**Densities of states near the Fermi level of crystals of space group Pm-3n**

For 6 crystals of space group Pm-3n, the table gives densities of states near the Fermi level. The values come from revPBE calculations that I run in FLEUR. The structures come from an earlier relaxation with r2SCAN, not with the method used here. No calculation goes into the mean atomic mass. The formula fixes it.

| crystal | mean atomic mass (u) | DOS within 0.2 eV of the Fermi level (states/eV per atom) |
|---|---|---|
| V3Pt | 86.98 | 1.38 |
| V3Au | 87.45 | 1.78 |
| GaMo3 | 89.39 | 0.45 |
| Nb3In | 98.38 | 1.60 |
| Nb3Sn | 99.36 | 1.47 |
| Nb3Ga | 87.11 | 1.53 |

GaMo3 has the lowest density of states near the Fermi level, 0.45 states/eV per atom, and V3Au the highest, 1.78 states/eV per atom. The density of states near the Fermi level tells you little about the mean atomic mass here. The two show no clear link in this table.